Results for crystals of space group P3m1 that contain iridium: formation energy, density and mean nearest-neighbour distance

The table lists the formation energy, density and mean nearest-neighbour distance of 10 crystals of space group P3m1 that contain iridium, calculated with PBEsol in Quantum ESPRESSO 7.5. The mean atomic mass follows directly from each formula and is not a calculated quantity.

| crystal | formation energy (eV/atom) | mean atomic mass (u) | density (g/cm³) | mean nearest-neighbour distance (Å) |
|---|---|---|---|---|
| CuPtIrRu | 0.065 | 138 | 16.8 | 2.62 |
| IrPbAsP | 0.050 | 126 | 8.8 | 2.41 |
| Al4Ni3Cu2Ir | -0.369 | 60 | 7.4 | 2.39 |
| Al3CuIr | -0.575 | 67 | 7.4 | 2.48 |
| Al3NiRhIr | -0.852 | 72 | 9.3 | 2.53 |
| NiIr2Ru | 0.073 | 136 | 17.2 | 2.56 |
| NiPtIr2 | 0.075 | 160 | 19.5 | 2.59 |
| AlCuIr | -0.203 | 94 | 11.7 | 2.54 |
| Al3Cu3Ir2 | -0.344 | 82 | 9.6 | 2.46 |
| Ag2RhIr | 0.164 | 128 | 14.0 | 2.68 |

- Of all entries, Ag2RhIr has the highest formation energy, at 0.164 eV/atom. Al3NiRhIr has the lowest, at -0.852 eV/atom.
- Where the formation energy is higher, the mean atomic mass is mostly higher too.
- Al4Ni3Cu2Ir and Al3NiRhIr depart from this. Al4Ni3Cu2Ir has the higher formation energy (-0.369 eV/atom against -0.852 eV/atom), yet its mean atomic mass is lower (60 u against 72 u).
- A further exception is Ag2RhIr, which has a higher formation energy than CuPtIrRu (0.164 eV/atom against 0.065 eV/atom), yet its mean atomic mass is lower: 128 u against 138 u.